Listed below are 8 crystals that contain cobalt. For each, the maximum zone-centre phonon frequency without LO shift, shear modulus and Debye temperature were obtained by calculation with MACE-MPA-0 in MACE 0.3.16.

```
crystal   structure  max. phonon at Γ, no LO shift (cm⁻¹)  shear modulus (GPa)  elastic Debye temperature (K)
Fe2CoNi9       Cmmm                                 264.9               104.99                         516.81
MgCo5O6          Cm                                 489.6                52.55                         486.69
KAl9Co2      P6/mmm                                 399.3                44.46                         478.78
NbCo6Mo      P4/mmm                                 212.0               100.45                         474.99
Co2RhIr        R-3m                                 232.1               137.47                         454.62
Fe2CoGe       F-43m                                 239.5                79.00                         445.80
Fe2Co3Pt       Cmmm                                 242.8                50.56                         314.57
TaCoRe         P3m1                                 160.9                58.41                         262.62
```

The Debye temperature and the maximum zone-centre phonon frequency without LO shift tend to rise together across the table. Of NbCo6Mo and Fe2Co3Pt, it is NbCo6Mo that has the higher Debye temperature (474.99 K, against 314.57 K for Fe2Co3Pt). Its maximum zone-centre phonon frequency without LO shift, however, is lower: 212.0 cm⁻¹ against 242.8 cm⁻¹.